# Gap between filled and empty levels and defect formation energy for carbon interstitials

Listed: gap between filled and empty levels and defect formation energy of 11 carbon interstitials. All values were calculated with PBE in VASP.

```
crystal    crystal structure                                                                   defect  gap between filled and empty levels (eV)  defect formation energy (eV)
ZnCdC2O6                 R-3                                         C interstitial, cell of 41 atoms                                     2.005                          4.07
Zn3CS                    R32                                         C interstitial, cell of 31 atoms                                     0.642                          1.60
KCuH3                 I4/mcm                                         C interstitial, cell of 31 atoms                                     0.366                          1.27
Cr4AlCuS8              F-43m                                         C interstitial, cell of 29 atoms                                     0.327                          3.46
SiSnC2                  P3m1                                         C interstitial, cell of 37 atoms                                     0.254                          3.67
SiC                   P6_3mc                                         C interstitial, cell of 33 atoms                                     0.200                          6.63
CrAgTe2                  R3m                                         C interstitial, cell of 29 atoms                                     0.106                          2.88
Ru2SiGe                 P2_1                                         C interstitial, cell of 33 atoms                                     0.000                          3.43
Si                       R-3                                         C interstitial, cell of 33 atoms                                     0.000                          2.32
VF2                 P4_2/mnm                                         C interstitial, cell of 25 atoms                                     0.000                          2.41
MnS                    I-4m2  C interstitial, +2% biaxial strain in the (001) plane, cell of 33 atoms                                     0.000                          3.79
```

Split by whether they contain carbon, the crystals give mean gaps between filled and empty levels of 0.775 eV (4 crystals) and 0.114 eV (the rest). The gap between filled and empty levels is of no clear help in judging the defect formation energy for these crystals. The defects are neutral, and their energies are for atoms exchanged with the pure elements.